GPAW was used with LDA to calculate the band gaps of the 6 crystals of space group I-42d tabulated below. The calculations use structures previously relaxed with a different method, r2SCAN. Please note that the mean atomic mass is fixed by the formula alone and is not one of the calculated quantities.

\begin{tabular}{lrr}
\hline
crystal & band gap (eV) & mean atomic mass (u) \\
\hline
SiSe2 & 2.4 & 62.0 \\
ZnSiAs2 & 1.0 & 60.8 \\
CdSnP2 & 0.2 & 73.3 \\
CdGeAs2 & 0.0 & 83.7 \\
InAgSe2 & 0.0 & 95.2 \\
SiPbP2 & 0.0 & 74.3 \\
\hline
\end{tabular}

Taking only the 3 crystals that contain silicon, the mean band gap comes to 1.1 eV. The other crystals give a mean of 0.1 eV. As a rule, though not without exception, a larger band gap is accompanied by a lower mean atomic mass in this set. One counter-example is SiSe2, whose band gap of 2.4 eV is larger than the 1.0 eV of ZnSiAs2. Even so, its mean atomic mass is higher, at 62.0 u compared with 60.8 u.